Below are mean nearest-neighbour distance, Poisson's ratio and bulk modulus of 9 crystals of four elements. All values come from PET-OMat-S+D3(BJ) calculations in UPET 0.3.1.

| crystal | structure | mean nearest-neighbour distance (Å) | Poisson's ratio | bulk modulus (GPa) |
|---|---|---|---|---|
| WMoTe2S2 | Cm | 2.503 | 0.2616 | 49 |
| AlB5As3N3 | C2 | 1.637 | 0.2303 | 50 |
| W2MoSeS5 | Cm | 2.415 | 0.2330 | 56 |
| AlGa4In2P7 | Imm2 | 2.401 | 0.2686 | 77 |
| Ga8Te2Se3S3 | Cm | 2.447 | 0.2697 | 29 |
| AlGaInAs3 | Cm | 2.486 | 0.2832 | 63 |
| Rb2Au2I3Cl3 | P1 | 2.632 | 0.3600 | 11 |
| SrGaGeH | P3m1 | 2.118 | 0.1778 | 53 |
| TlAgHg2Te4 | I-42m | 2.796 | 0.3528 | 38 |

Crystals with a larger mean nearest-neighbour distance mostly have a higher Poisson's ratio. WMoTe2S2 departs from this. Its mean nearest-neighbour distance is larger than that of Ga8Te2Se3S3 (2.503 Å against 2.447 Å), yet its Poisson's ratio is lower (0.2616 against 0.2697).